## Calculated density of states near the Fermi level, degree of spin polarisation near the Fermi level and density for crystals of space group P4/mmm

The table below lists the density of states near the Fermi level, degree of spin polarisation near the Fermi level and density of 6 crystals of space group P4/mmm. All values were calculated with PBEsol in Quantum ESPRESSO.

```
crystal    DOS within 0.2 eV of the Fermi level (states/eV per atom)  degree of spin polarisation (%)  density (g/cm³)
AlGaNi6                                                        0.899                            40.95             8.51
Nb2CoCu                                                        0.830                             6.04             8.91
Fe2CoNi5                                                       0.623                            53.24             9.09
La2VPtO6                                                       0.470                            72.11             8.33
Sr2NbRuO6                                                      0.280                             2.91             6.18
La2AlFeO6                                                      0.257                            57.36             6.97
```

Fe2CoNi5 has the highest density in the table (9.09 g/cm³), while the lowest density belongs to Sr2NbRuO6 (6.18 g/cm³). As a rough trend, the density is higher for crystals whose density of states near the Fermi level is higher. An exception is AlGaNi6: its density of states near the Fermi level is higher than that of Fe2CoNi5 (0.899 states/eV per atom against 0.623 states/eV per atom), yet its density is lower (8.51 g/cm³ against 9.09 g/cm³). The 3 crystals that contain oxygen have a mean density of 7.16 g/cm³, while the others have a mean density of 8.84 g/cm³.